### Single layers: electron affinity, minimum direct gap, ionisation energy and mean nearest-neighbour distance

The following table gathers 9 single layers. For each of them, the electron affinity, minimum direct gap, ionisation energy and mean nearest-neighbour distance were obtained by calculation with rSCAN in VASP.

<table>
<tr><th>crystal</th><th>electron affinity (eV)</th><th>minimum direct gap (eV)</th><th>ionisation energy (eV)</th><th>mean nearest-neighbour distance (Å)</th></tr>
<tr><td>PbI2</td><td>3.9</td><td>3.23</td><td>6.741</td><td>3.26</td></tr>
<tr><td>ZrSe2</td><td>5.6</td><td>1.33</td><td>6.671</td><td>2.72</td></tr>
<tr><td>AlSb</td><td>4.0</td><td>1.90</td><td>5.220</td><td>2.55</td></tr>
<tr><td>ZnCl2</td><td>2.9</td><td>5.37</td><td>8.244</td><td>2.46</td></tr>
<tr><td>CuCl</td><td>3.9</td><td>1.96</td><td>5.828</td><td>2.38</td></tr>
<tr><td>AlAs</td><td>3.5</td><td>2.66</td><td>5.463</td><td>2.34</td></tr>
<tr><td>GaS</td><td>3.7</td><td>3.12</td><td>6.490</td><td>2.33</td></tr>
<tr><td>AlP</td><td>2.8</td><td>2.97</td><td>5.599</td><td>2.26</td></tr>
<tr><td>AlN</td><td>2.2</td><td>4.11</td><td>5.619</td><td>1.79</td></tr>
</table>

On the whole, the minimum direct gap is smaller where the electron affinity is larger. This is a tendency, not a strict law. The tendency does not hold for PbI2 and AlAs. Here the crystal with the larger electron affinity, PbI2 (3.9 eV against 3.5 eV), has the larger minimum direct gap: 3.23 eV against 2.66 eV. The largest minimum direct gap in the table belongs to ZnCl2 (5.37 eV), the smallest to ZrSe2 (1.33 eV).